The table lists maximum shift of a host atom and outward shift of the neighbours for 19 platinum vacancies in crystals that contain platinum, calculated with PBEsol in VASP 6.6.1.

\begin{tabular}{lrrrr}
\hline
crystal & crystal structure & defect & max. shift of a host atom (Å) & mean outward shift of neighbours (Å) \\
\hline
Pt & fcc & Pt vacancy, cell of 26 atoms & 0.06 & -0.06 \\
PtRuO4 & Cmmm & Pt vacancy, cell of 23 atoms & 0.11 & 0.09 \\
PtSi & Pnma & Pt vacancy, cell of 31 atoms & 0.24 & -0.10 \\
AlPtMo6 & Pm-3 & Pt vacancy, cell of 31 atoms & 0.05 & -0.05 \\
Al2PtRh & P4/mmm & Pt vacancy, −2.25\% biaxial strain in the (001) plane, cell of 31 atoms & 0.08 & -0.08 \\
Pt3Pb & Cu3Au type & Pt vacancy, cell of 31 atoms & 0.16 & -0.04 \\
Al2NiCuPt & P3m1 & Pt vacancy, cell of 29 atoms & 0.31 & -0.08 \\
CoPt3O6 & Cmmm & Pt vacancy (4-fold site), cell of 29 atoms & 0.31 & 0.01 \\
Fe3Ni5Pt4 & Cmmm & Pt vacancy, cell of 23 atoms & 0.12 & -0.06 \\
LaInPt4 & F-43m & Pt vacancy, cell of 23 atoms & 0.29 & -0.02 \\
K2PtCl4 & P4/mmm & Pt vacancy, cell of 27 atoms & 0.33 & 0.33 \\
FePt & P4/mmm & Pt vacancy, cell of 31 atoms & 0.06 & -0.04 \\
PtTe & R-3m & Pt vacancy, cell of 27 atoms & 0.40 & -0.33 \\
In2Pt & antifluorite & Pt vacancy, cell of 23 atoms & 0.06 & -0.06 \\
ZnPt3 & Cu3Au type & Pt vacancy, cell of 31 atoms & 0.08 & -0.05 \\
ScPtSb & half-Heusler & Pt vacancy, cell of 23 atoms & 0.12 & -0.08 \\
Ga3Pt5 & Cmmm & Pt vacancy (next to 6 Ga and 7 Pt), cell of 31 atoms & 0.17 & -0.07 \\
Fe3Pt & Cu3Au type & Pt vacancy, cell of 31 atoms & 0.07 & -0.06 \\
Pt2TeSe3 & – & Pt vacancy (next to 3 Se and 3 Te), sheet, cell of 23 atoms & 0.99 & 0.13 \\
\hline
\end{tabular}

The largest outward shift of the neighbours belongs to the Pt vacancy in K2PtCl4 (0.33 Å), the smallest to the Pt vacancy in PtTe (−0.33 Å). Across these crystals, the maximum shift of a host atom says little about the outward shift of the neighbours.